**Crystals that contain gallium and their calculated formation energy, density and volume per atom**

This entry collects the formation energy, density and volume per atom of 12 crystals that contain gallium. The values are results of PBEsol calculations performed with GPAW 26.7.0. The mean atomic mass is not a result of the calculations. It follows directly from the chemical formula. Calculations of this kind do not show whether all of these crystals can be made, and some of them exist only on paper.

```
crystal,structure,mean atomic mass (u),formation energy (eV/atom),density (g/cm³),volume per atom (Å³)
Li3GaIn,R3m,41.07,-0.3246,4.08,16.7
TiGa,P4/mmm,58.80,-0.5181,6.42,15.2
AlGa4,P4/nbm,61.17,0.0421,5.47,18.6
Ga4Sb2AsP,Pm,78.54,-0.2077,5.22,25.0
Ga4In,P4/nbm,78.74,0.0422,6.44,20.3
GaIn4SbAs4,Imm2,95.05,-0.1879,5.61,28.1
Ga2Sb2Te3Se3,C2/m,100.27,-0.2085,6.21,26.8
GaCuHg2Se3S,Cc,100.43,-0.3487,6.90,24.2
Ga5GePb2,P3m1,104.46,0.1360,6.97,24.9
GaInSb2,F-43m,107.02,-0.0896,5.66,31.4
ZnGaAgPt,F-43m,109.51,-0.1701,12.00,15.2
GaBi,zinc blende,139.35,0.0277,7.31,31.7
```

Crystals with a higher density tend, on the whole, to have a higher mean atomic mass as well. Compare TiGa and GaIn4SbAs4: the density is higher for TiGa (6.42 g/cm³ against 5.61 g/cm³), whereas the mean atomic mass of TiGa is lower (58.80 u against 95.05 u). This does not follow the tendency.

That GaIn4SbAs4 is less dense than TiGa is explained by the volume per atom. The value for GaIn4SbAs4 is 28.1 Å³ and that for TiGa is 15.2 Å³, which more than compensates for the heavier atoms of GaIn4SbAs4. At the upper end of the range in density stands ZnGaAgPt, with 12.00 g/cm³. At the lower end stands Li3GaIn, with 4.08 g/cm³.